The following 7 crystals of two elements are shown with maximum atomic spin moment, Drude plasma energy and formation energy. The calculations used PBEsol and were run in VASP.

| crystal | max. spin moment of an atom (μB) | Drude plasma energy (eV) | formation energy (eV/atom) |
|---|---|---|---|
| Ni2Au (Immm) | 0.47 | 5.6 | 0.10 |
| NiPt (Pmmn) | 0.73 | 6.1 | -0.04 |
| Co3Au (Cu3Au type) | 1.68 | 6.7 | 0.17 |
| VSe (NiAs type) | 1.81 | 3.6 | -0.50 |
| Fe3W (Fm-3m) | 2.49 | 4.4 | 0.03 |
| Fe3Sn (Fm-3m) | 2.56 | 5.2 | 0.04 |
| FePd (R-3m) | 2.86 | 6.4 | 0.04 |

Most pairs of crystals follow one pattern. The one with the higher Drude plasma energy also has the higher formation energy. NiPt and Fe3Sn go against this. The Drude plasma energy of NiPt is higher, 6.1 eV against 5.2 eV. Yet its formation energy is lower, -0.04 eV/atom against 0.04 eV/atom. Of these crystals, Co3Au has the highest Drude plasma energy, at 6.7 eV. VSe has the lowest Drude plasma energy, at 3.6 eV.